**Maximum atomic spin moments of crystals that contain manganese**

Below you'll find 7 crystals that contain manganese with their maximum atomic spin moments. These are calculated values. The method was HSE06, run in the unnamed code. Before these calculations, the structures were relaxed with PBEsol. The mean atomic mass column comes straight from the formula, not from any calculation.

| crystal | structure | mean atomic mass (u) | max. spin moment of an atom (μB) |
|---|---|---|---|
| Mn3Ni2Pt | Pmma | 80 | 4.03 |
| MnB | Cmcm | 33 | 2.63 |
| MnTe | zinc blende | 91 | 4.53 |
| Mn3Al | P6_3/mmc | 48 | 3.30 |
| Mn3Sn | P6_3/mmc | 71 | 3.49 |
| MnGa4 | Im-3m | 67 | 1.59 |
| Mn3Ga | P6_3/mmc | 59 | 3.32 |

Crystals with a higher mean atomic mass mostly have a larger maximum atomic spin moment as well. It is a tendency, not a strict rule. Against this, MnGa4 has a higher mean atomic mass than Mn3Al (67 u against 48 u). Its maximum atomic spin moment, 1.59 μB, is smaller than that of Mn3Al, 3.30 μB. The maximum atomic spin moment of MnTe is the largest here, 4.53 μB. The maximum atomic spin moment of MnGa4 is the smallest, 1.59 μB.